Crystals of space group P6_3/mmc: minimum direct gap, electronic permittivity and birefringence

For 17 crystals of space group P6_3/mmc, unnamed-code calculations at the r2SCAN level give the minimum direct gap, electronic permittivity and birefringence shown below.

```
crystal	minimum direct gap (eV)	electronic relative permittivity	birefringence, extraordinary less ordinary index
YAgO2	3.2	4.6	-0.06
AlAgO2	3.0	5.3	-0.10
LiScO2	4.3	3.5	-0.27
AlAuS2	2.2	7.0	0.36
LaAgO2	3.4	4.5	-0.06
CsMgBr3	4.9	2.9	0.02
CuScO2	2.6	5.5	-0.19
LiLaO2	3.8	3.3	-0.26
AlN	4.0	4.3	0.09
LiTaO2	2.1	7.4	-1.16
CaClF	6.2	2.8	-0.02
CsCdBr3	3.6	3.2	0.05
CsCaBr3	4.8	2.8	0.02
YAlO3	4.7	3.5	-0.05
SrO	3.0	3.2	0.01
LiYO2	3.9	3.2	-0.22
ScAgO2	3.1	5.4	-0.09
```

The largest minimum direct gap belongs to CaClF (6.2 eV), the smallest to LiTaO2 (2.1 eV). A larger minimum direct gap tends to go with a lower electronic permittivity. AlN and SrO break the pattern. The minimum direct gap of AlN is larger (4.0 eV against 3.0 eV), but its electronic permittivity is higher (4.3 against 3.2).